We start with 8 crystals of space group Cmmm. Their densities of states near the Fermi level were calculated with LAK in VASP 6.6.1, and the table shows the results. Before these calculations, the structures had been relaxed with another method, LDA. The mean atomic mass in the table is not a calculated result. It follows directly from the chemical formula.

\begin{tabular}{lrr}
\hline
crystal & mean atomic mass (u) & DOS within 0.2 eV of the Fermi level (states/eV per atom) \\
\hline
TaRuO4 & 57.7 & 0.50 \\
ZrSi & 59.7 & 0.39 \\
Ta4Si3Ge & 110.1 & 0.37 \\
Mn2FePd3 & 80.8 & 0.47 \\
Hf4Si3Ge & 108.9 & 0.37 \\
NbRuO4 & 43.0 & 0.52 \\
VRuO4 & 36.0 & 0.49 \\
Mn2FeNi3 & 57.0 & 0.64 \\
\hline
\end{tabular}

Compare VRuO4 0.49 states/eV per atom, NbRuO4 0.52 states/eV per atom, TaRuO4 0.50 states/eV per atom. These crystals differ in one element only, taken from successive periods of the same group, yet the density of states near the Fermi level does not move steadily one way. The mean atomic mass runs against the density of states near the Fermi level here. In most pairs of crystals, the one with the higher density of states near the Fermi level has the lower mean atomic mass. One exception is worth pointing out: Mn2FeNi3 has a higher density of states near the Fermi level than VRuO4 (0.64 states/eV per atom against 0.49 states/eV per atom), but its mean atomic mass is higher, 57.0 u compared with 36.0 u. Averaged over the 3 crystals that contain silicon, the density of states near the Fermi level is 0.38 states/eV per atom. For the remaining crystals the average is 0.52 states/eV per atom.